Calculated ionisation energy, electron affinity, band gap and surface energy of films with (11-20) faces

This table holds calculated ionisation energy, electron affinity, band gap and surface energy for 15 films with (11-20) faces. The method was PBEsol, run in GPAW.

| crystal | crystal structure | film | ionisation energy (eV) | electron affinity (eV) | band gap (eV) | surface energy (J/m²) |
|---|---|---|---|---|---|---|
| AlN(11-20) | wurtzite | 6.2 Å | 5.913 | 3.078 | 2.8 | 2.4 |
| Ga3AlAs4(11-20) | P3m1 | 6.0 Å | 5.376 | 4.554 | 0.8 | 0.7 |
| Cd2PCl(11-20) | R3m | 6.5 Å | 5.494 | 4.004 | 1.5 | 0.3 |
| GaInSbAs(11-20) | P3m1 | 6.5 Å | 5.064 | 4.396 | 0.7 | 0.5 |
| GeSnTeS(11-20) | R3m | 4.1 Å | 4.854 | 3.852 | 1.0 | 0.2 |
| LiGaS2(11-20) | P3m1 | 11.4 Å | 5.863 | 4.278 | 1.6 | 0.3 |
| CsLiS(11-20) | P6_3/mmc | 8.5 Å | 3.695 | 1.564 | 2.1 | 0.3 |
| Y2AlInN4(11-20) | P3m1 | 7.2 Å | 3.820 | 2.589 | 1.2 | 1.1 |
| LaLuO3(11-20) | P3m1 | 7.5 Å | 4.205 | 1.373 | 2.8 | 1.1 |
| Tl3IBr2(11-20) | P-6m2 | 6.8 Å | 5.237 | 3.159 | 2.1 | 0.2 |
| CdTe(11-20) | wurtzite | 13.8 Å | 5.321 | 3.936 | 1.4 | 0.2 |
| AlInSbP(11-20) | P3m1 | 6.4 Å | 5.165 | 4.446 | 0.7 | 0.6 |
| TiSiC2(11-20) | R3m | 9.5 Å | 4.289 | 3.531 | 0.8 | 2.1 |
| Cd2AsBr(11-20) | P3m1 | 6.7 Å | 5.311 | 4.200 | 1.1 | 0.2 |
| SrMg2Bi2(11-20) | P-3m1 | 4.8 Å | 4.442 | 3.152 | 1.3 | 0.5 |

Ga3AlAs4(11-20) has the largest electron affinity in the table, at 4.554 eV. LaLuO3(11-20) has the smallest, at 1.373 eV. Crystals with a larger electron affinity mostly have a smaller band gap.

LiGaS2(11-20) is an exception. Its electron affinity is larger than that of TiSiC2(11-20), 4.278 eV against 3.531 eV. Yet its band gap is larger, 1.6 eV against 0.8 eV. Cd2PCl(11-20) and Y2AlInN4(11-20) form another exception. Cd2PCl(11-20) has the larger electron affinity, 4.004 eV against 2.589 eV. Its band gap is nonetheless larger, 1.5 eV against 1.2 eV. The mean electron affinity is 4.409 eV for the 3 crystals that contain gallium. It is 3.240 eV for the remaining ones.